## The bulk modulus and lattice parameter c of crystals of space group Pbcn

Here we collect calculated values of the bulk modulus and lattice parameter c for 11 crystals of space group Pbcn. Every value comes from PBEsol calculations run in the unnamed code.

| crystal | bulk modulus (GPa) | c (Å) |
|---|---|---|
| ZnTe2O5 | 68 | 5.946 |
| Y2S3 | 76 | 7.083 |
| MgF2 | 95 | 5.065 |
| SnO2 | 183 | 5.248 |
| Sc2O3 | 191 | 5.450 |
| Ga2O3 | 221 | 5.122 |
| TiO2 | 223 | 4.879 |
| GeO2 | 240 | 4.791 |
| NbAlO4 | 242 | 4.762 |
| Al2O3 | 242 | 4.949 |
| SiO2 | 309 | 4.496 |

For the bulk modulus, the extremes are SiO2 (309 GPa) and ZnTe2O5 (68 GPa), the former being the highest and the latter the lowest. The bulk modulus and the lattice parameter c tend to move in opposite directions: a higher bulk modulus mostly goes with a smaller lattice parameter c.

One case running against this is Sc2O3, whose bulk modulus (191 GPa) exceeds that of MgF2 (95 GPa) while its lattice parameter c (5.450 Å) is larger than that of MgF2 (5.065 Å). Down the group, the bulk modulus falls steadily: SiO2 309 GPa, GeO2 240 GPa, SnO2 183 GPa.